Using VASP 6.6.1 at the PBEsol level, we calculated the refractive index and formation energy of 14 crystals of space group P3m1 that contain sulfur. The results are tabulated below. The mean atomic mass is derived from the formula alone and is included for reference.

```
crystal	mean atomic mass (u)	long-wavelength refractive index	formation energy (eV/atom)
K3NaTeSO8	31	1.607	-1.681
Mg6TeSe3S2	48	2.183	-1.191
Mg4TeSeS2	46	2.185	-1.183
Mg3TeSeS	52	2.225	-1.108
Mg2TeS	52	2.248	-1.063
MgZn2SeS2	50	2.395	-0.946
Zn4SeS3	55	2.520	-0.767
Zn3CdSeS3	60	2.542	-0.711
Zn8Se3S5	58	2.556	-0.747
CdPbSeS	108	2.732	-0.422
ZnSiCS	34	2.796	-0.194
AlAgS2	50	2.834	-0.733
ZnPbSeS	96	2.865	-0.460
Ga2CS	46	2.866	-0.063
```

On the whole, the refractive index tends to rise with the formation energy. CdPbSeS and AlAgS2 go against this tendency. CdPbSeS has the higher formation energy (−0.422 eV/atom against −0.733 eV/atom), yet its refractive index is lower (2.732 against 2.834). The comparison of ZnSiCS with ZnPbSeS also runs counter to the trend. With −0.194 eV/atom, ZnSiCS has the higher formation energy (the value for ZnPbSeS is −0.460 eV/atom), but its refractive index of 2.796 is lower than the 2.865 obtained for ZnPbSeS. Ga2CS tops the table for refractive index with 2.866, while K3NaTeSO8 comes last with 1.607. The mean refractive index is 2.090 among the 5 crystals that contain tellurium and 2.678 among the rest.